### Calculated minimum optical phonon frequency, volume per atom and maximum zone-centre phonon frequency without LO shift of crystals that contain tellurium

For 12 crystals that contain tellurium, the minimum optical phonon frequency, volume per atom and maximum zone-centre phonon frequency without LO shift were calculated with PBEsol, using GPAW, and are summarised in the table.

```
crystal,min. optical phonon at Γ (cm⁻¹),volume per atom (Å³),"max. phonon at Γ, no LO shift (cm⁻¹)"
FeNiTe2 (P-3m1),92.56,17.1,233
CaAgTeF (P4/nmm),55.79,20.1,266
Be4Te3Se (P-4m2),75.78,20.8,557
CuAuTe (Cmcm),34.13,21.9,256
Ga2TeS2 (I4_1md),45.88,25.4,386
LiSbTe2 (R-3m),68.09,27.3,222
ZrMoTe8 (P422),64.93,28.5,220
HfTe2 (CdI2 type),103.61,28.6,184
MgZnTe2 (P3m1),36.92,30.5,263
SnPb3Te4 (R3m),14.61,32.7,85
InAuTe2 (P3m1),21.07,32.7,171
HgTe (P6_3mc),18.24,34.6,135
```

Crystals with a higher maximum zone-centre phonon frequency without LO shift tend to have a smaller volume per atom, though not without exceptions. An exception is seen for Ga2TeS2 and FeNiTe2: Ga2TeS2 has the higher maximum zone-centre phonon frequency without LO shift of the two (386 cm⁻¹ against 233 cm⁻¹), yet its volume per atom is larger (25.4 Å³ against 17.1 Å³). A further exception is found for MgZnTe2 and LiSbTe2: MgZnTe2 has the higher maximum zone-centre phonon frequency without LO shift (263 cm⁻¹ against 222 cm⁻¹), yet its volume per atom is larger (30.5 Å³ against 27.3 Å³).